For 13 carbon vacancies, the defect formation energy and outward shift of the neighbours were calculated with PBEsol using Quantum ESPRESSO, and the results are collected in the following table.

| crystal | crystal structure | defect | defect formation energy (eV) | mean outward shift of neighbours (Å) |
|---|---|---|---|---|
| Hf4CN3 | Cmmm | C vacancy, cell of 31 atoms | 2.1 | 0.05 |
| Zr2Al4C5 | R-3m | C vacancy (next to 3 Al and 3 Zr), cell of 32 atoms | 0.7 | 0.13 |
| Nb3CN2 | P-6m2 | C vacancy, cell of 23 atoms | 2.0 | 0.03 |
| ZrHf2CN2 | Imm2 | C vacancy, cell of 29 atoms | 1.8 | 0.08 |
| Al2TeC | R3m | C vacancy, cell of 27 atoms | 0.7 | 0.12 |
| Ti4CN3 | P-3m1 | C vacancy, cell of 31 atoms | 1.9 | 0.06 |
| SiC | P6_3mc | C vacancy (site 2 of 2), cell of 31 atoms | 3.3 | 0.00 |
| ZrNbC2 | R-3m | C vacancy, cell of 27 atoms | 0.5 | 0.09 |
| Si5SnC6 | P31m | C vacancy (site 2 of 3), cell of 35 atoms | 4.6 | 0.01 |
| GeSiC2 | P6_3mc | C vacancy (next to 3 Ge and 1 Si), cell of 31 atoms | 2.3 | -0.04 |
| Ta4C3 | R3m | C vacancy (site 3 of 3), cell of 27 atoms | 0.8 | 0.02 |
| ZrTa3C4 | Pm-3m | C vacancy (next to 4 Ta and 2 Zr), cell of 31 atoms | 0.6 | 0.09 |
| Nb2CS | P6_3/mmc | C vacancy, cell of 31 atoms | 1.1 | -0.03 |

A larger outward shift of the neighbours usually goes together with a lower defect formation energy in this table. Not every pair follows this rule. With 0.05 Å against -0.03 Å, the C vacancy in Hf4CN3 has a larger outward shift of the neighbours than the C vacancy in Nb2CS, but its defect formation energy is higher: 2.1 eV compared with 1.1 eV.

The defect energies are for neutral defects, with atoms exchanged with the pure elements.